Calculated bulk modulus, Poisson's ratio, Young's modulus and elastic constant C11 of crystals of two elements

We calculate the bulk modulus, Poisson's ratio, Young's modulus and elastic constant C11 of 7 crystals of two elements with PBEsol, using the unnamed plane-wave code, and collect the values in the table below.

```
crystal              bulk modulus (GPa)  Poisson's ratio  Young's modulus (GPa)  C11 (GPa)
Zr3O2 (R-3c)                        194           0.2620                 277.04      344.5
Nb7Mo (I4/mmm)                      192           0.4353                  74.74      225.3
Ti3Cu (Pm-3n)                       133           0.3045                 155.57      236.9
ThAs (CsCl type)                    106           0.3082                 122.12      184.0
CoPb2 (I4/mcm)                       89           0.3194                  96.72      160.4
PdSb3 (Im-3)                         80           0.3451                  74.49      132.9
LaMg2 (cubic Laves)                  38           0.2886                  47.77       61.4
```

The table shows a general tendency for the Young's modulus to increase along with the elastic constant C11, although not in every case. Compared with ThAs, Nb7Mo has a higher elastic constant C11, 225.3 GPa against 184.0 GPa, but a Young's modulus that is lower, 74.74 GPa against 122.12 GPa. Zr3O2 has the highest Young's modulus in the table, 277.04 GPa, and LaMg2 has the lowest, 47.77 GPa.